Minimum direct gaps computed for crystals of three elements

For 6 crystals of three elements we compute the minimum direct gaps with rMS-RPBEl, using VASP, and collect the results in the table below. The geometries rest on HSE06+D3, with which we relax each crystal before the calculations reported here. The column of mean atomic masses follows from the formulas and owes nothing to the calculations.

```
crystal  structure  mean atomic mass (u)  minimum direct gap (eV)
MoH3F3         R3m                    22                    3.461
CaCl2O4       Ccce                    25                    3.490
PbH3F         Pnma                    46                    4.855
GeH3F       P2_1/c                    19                    6.249
SiH3F       P2_1/c                    10                    6.852
H3CF        P2_1/c                     7                    8.016
```

The minimum direct gap spans a range from 3.461 eV for MoH3F3 to 8.016 eV for H3CF. As a rule, though not without exception, the crystals with the higher mean atomic mass show the smaller minimum direct gap. One exception concerns PbH3F and MoH3F3: PbH3F has the higher mean atomic mass, 46 u compared with 22 u, but its minimum direct gap, 4.855 eV, is larger than the 3.461 eV of MoH3F3.